# Results for crystals of space group Cmmm: formation energy and band gap

Each row of the table is one of 12 crystals of space group Cmmm, with its formation energy and band gap as obtained from WC calculations in GPAW 26.7.0.

| crystal | formation energy (eV/atom) | band gap (eV) |
|---|---|---|
| SiGeO4 | -2.20 | 2.9 |
| YTaO4 | -3.20 | 2.7 |
| ScTaO4 | -3.21 | 2.5 |
| SnSiO4 | -2.11 | 2.1 |
| TaAlO4 | -2.93 | 1.8 |
| ScSbO4 | -2.41 | 1.7 |
| LiFeF4 | -2.36 | 0.6 |
| WMoSi2Ge2 | -0.28 | 0.0 |
| TiMo | -0.09 | 0.0 |
| LiFeH4 | 0.03 | 0.0 |
| TiNb | 0.03 | 0.0 |
| AuSn | -0.07 | 0.0 |

The band gap mostly runs against the formation energy, so that a higher formation energy tends to come with a smaller band gap. One exception is SiGeO4 compared with TaAlO4: its formation energy is higher, -2.20 eV/atom against -2.93 eV/atom, but its band gap of 2.9 eV is larger than the 1.8 eV of TaAlO4. If only the 6 crystals that contain oxygen are considered, the mean formation energy is -2.68 eV/atom. The remaining crystals give a mean of -0.46 eV/atom.